Calculations with PBEsol in VASP 6.6.1 gave the maximum gap near the Fermi level and maximum atomic spin moment listed here. The table holds 17 hafnium-doped crystals.

\begin{tabular}{lrrrr}
\hline
crystal & crystal structure & defect & max. gap near the Fermi level (eV) & max. spin moment of an atom (μB) \\
\hline
ScAlO3 & R3c & Hf-doped, cell of 40 atoms & 4.76 & 0.1 \\
LiNbO3 & R-3 & Hf-doped, cell of 40 atoms & 3.87 & 0.1 \\
YAlO3 & R32 & Hf-doped, cell of 40 atoms & 3.78 & 0.4 \\
Ba2LaTaO6 & R-3 & Hf-doped, cell of 40 atoms & 3.62 & 0.1 \\
LaLuY2O6 & Pm & Hf-doped, cell of 30 atoms & 3.31 & 0.2 \\
YAl3O6 & R3 & Hf-doped, cell of 40 atoms & 4.63 & 0.5 \\
Ba4Nb2O9 & P6\_3/m & Hf-doped, cell of 30 atoms & 3.68 & 0.1 \\
BaSb2O6 & P-31m & Hf-doped, cell of 27 atoms & 2.84 & 0.1 \\
NbAlO4 & C2/m & Hf-doped, cell of 36 atoms & 3.43 & 0.4 \\
LuYTa2O8 & P2 & Hf-doped, cell of 24 atoms & 3.91 & 0.2 \\
La3ScO6 & R3 & Hf-doped, cell of 30 atoms & 2.83 & 0.1 \\
Li5TaO5 & C2/m & Hf-doped, cell of 66 atoms & 3.73 & 0.1 \\
LaYNb2O8 & C2 & Hf-doped, cell of 24 atoms & 3.49 & 0.2 \\
InP & zinc blende & Hf-doped, cell of 32 atoms & 0.86 & 0.3 \\
NaLiTa2O6 & R3 & Hf-doped, cell of 40 atoms & 3.13 & 0.1 \\
CrCuSnS4 & Imma & Hf-doped, cell of 28 atoms & 0.35 & 2.6 \\
KNbO3 & R3m & Hf-doped, cell of 35 atoms & 2.05 & 0.1 \\
\hline
\end{tabular}

In this table, maximum atomic spin moment and maximum gap near the Fermi level show no clear relation.